We ran PBE calculations in FLEUR for 7 crystals that contain nickel, and the table gives their density of states near the Fermi level, degree of spin polarisation near the Fermi level and maximum atomic spin moment. All structures used here come from a prior relaxation with PBEsol.

| crystal | DOS within 0.2 eV of the Fermi level (states/eV per atom) | degree of spin polarisation (%) | max. spin moment of an atom (μB) |
|---|---|---|---|
| CdNi2Ru (Heusler) | 1.3 | 56 | 1.159 |
| MnFeCoNi5 (Pmm2) | 0.8 | 14 | 3.059 |
| MnCoNi3Pd3 (P-4m2) | 1.0 | 67 | 3.495 |
| FeCoNi (Amm2) | 0.9 | 55 | 2.435 |
| AlFe3Ni3Sb (Amm2) | 0.8 | 29 | 2.029 |
| FeNi3 (Pmmn) | 0.9 | 61 | 2.743 |
| CoNiPdPt (Pm) | 1.2 | 65 | 1.947 |

In most pairs, the crystal with the higher degree of spin polarisation near the Fermi level also has the higher density of states near the Fermi level. MnCoNi3Pd3 and CdNi2Ru go against this. The degree of spin polarisation near the Fermi level is 67 % for MnCoNi3Pd3 and 56 % for CdNi2Ru, while the density of states near the Fermi level is 1.0 states/eV per atom for MnCoNi3Pd3 and 1.3 states/eV per atom for CdNi2Ru, so MnCoNi3Pd3 has the lower density of states near the Fermi level despite its higher degree of spin polarisation near the Fermi level. Averaged over the 4 crystals that contain iron, the density of states near the Fermi level is 0.9 states/eV per atom, against 1.2 states/eV per atom for the rest. With a degree of spin polarisation near the Fermi level of 56 % for CdNi2Ru and 55 % for FeCoNi, the two are close in degree of spin polarisation near the Fermi level. Their densities of states near the Fermi level, 1.3 states/eV per atom and 0.9 states/eV per atom, are clearly apart.